Crystals of three elements: Young's modulus and longitudinal speed of sound

Here we collect 12 crystals of three elements together with their Young's modulus and longitudinal speed of sound. Every value was calculated with r2SCAN+D4, using VASP.

| crystal | structure | Young's modulus (GPa) | longitudinal speed of sound (km/s) |
|---|---|---|---|
| MgHgSe2 | P3m1 | 40 | 3.5 |
| CsCdSb | P4/nmm | 25 | 2.5 |
| K4SeS | R-3m | 24 | 3.9 |
| K4ICl3 | Pm-3m | 23 | 3.5 |
| In2AsP | R-3m | 94 | 4.5 |
| GaAlAs2 | P3m1 | 113 | 5.5 |
| Mg4Te3Se | P3m1 | 38 | 4.0 |
| Ga2AsN | P-4m2 | 162 | 5.9 |
| InB3N4 | P-43m | 382 | 9.6 |
| MgHgTe2 | P3m1 | 35 | 3.1 |
| GaAlSb2 | P3m1 | 82 | 4.5 |
| Cd2SeS | P4/mmm | 97 | 4.4 |

There is a tendency for the Young's modulus and the longitudinal speed of sound to rise together: crystals with a higher Young's modulus usually have a higher longitudinal speed of sound. CsCdSb and K4ICl3 go against the tendency. Although the Young's modulus of CsCdSb is higher (25 GPa versus 23 GPa), its longitudinal speed of sound is lower than that of K4ICl3 (2.5 km/s versus 3.5 km/s). The longitudinal speed of sound ranges from 2.5 km/s for CsCdSb up to 9.6 km/s for InB3N4.